# Results for the effective electron masses of crystals that contain germanium

We calculated the effective electron masses of 7 crystals that contain germanium with LDA, using CP2K 2026.2, and collected the results in the table below. The calculations were carried out on structures relaxed with PBE. The mean atomic mass was not a result of the calculations but followed from the chemical formula.

| crystal | structure | mean atomic mass (u) | electron mass (mₑ) |
|---|---|---|---|
| Cd2GeSnO6 | R3 | 51 | 0.14 |
| Zn2GeSnO6 | R3 | 42 | 0.17 |
| Ge3N4 | Fd-3m | 39 | 0.18 |
| MgZn2GeO4 | Cm | 36 | 0.66 |
| Al4SiGeS10 | Pmn2_1 | 33 | 0.32 |
| Si3Ge3N8 | C2 | 30 | 0.39 |
| SiGeO4 | Cc | 27 | 0.65 |

In general, a higher mean atomic mass went together with a smaller effective electron mass, although not in every case. The comparison of MgZn2GeO4 with Si3Ge3N8 ran counter to this: a mean atomic mass of 36 u against 30 u came with an effective electron mass of 0.66 mₑ against 0.39 mₑ, so the effective electron mass of MgZn2GeO4 was larger. The extremes of the effective electron mass were 0.66 mₑ for MgZn2GeO4 and 0.14 mₑ for Cd2GeSnO6.